Calculations with PBEsol, run in VASP, supplied the density and volume per atom of the 8 crystals of space group Amm2 collected in the table below.

| crystal | density (g/cm³) | volume per atom (Å³) |
|---|---|---|
| Ta5Nb3N8 | 12.868 | 10.45 |
| TaNbB2 | 10.989 | 11.16 |
| NbAlCo | 7.240 | 13.67 |
| Sr3ZrHfSnO9 | 6.400 | 13.76 |
| PtPN3 | 5.822 | 15.29 |
| In3Ag5 | 9.863 | 18.60 |
| CdCu3S4 | 4.646 | 19.27 |
| AlAgS2 | 3.955 | 20.89 |

The density and the volume per atom tend to pull in opposite directions: where the density is higher, the volume per atom is usually smaller. In3Ag5 and Sr3ZrHfSnO9 go against the tendency: In3Ag5 has the higher density of the two (9.863 g/cm³ against 6.400 g/cm³), while its volume per atom is larger (18.60 Å³ against 13.76 Å³). At first sight it seems odd that In3Ag5 is the denser of the two, since its atoms take up more room than those of Sr3ZrHfSnO9. The explanation lies in their mass: the atoms of In3Ag5 weigh 110 u on average, against 53 u for Sr3ZrHfSnO9, and that is enough to outweigh the larger volume per atom.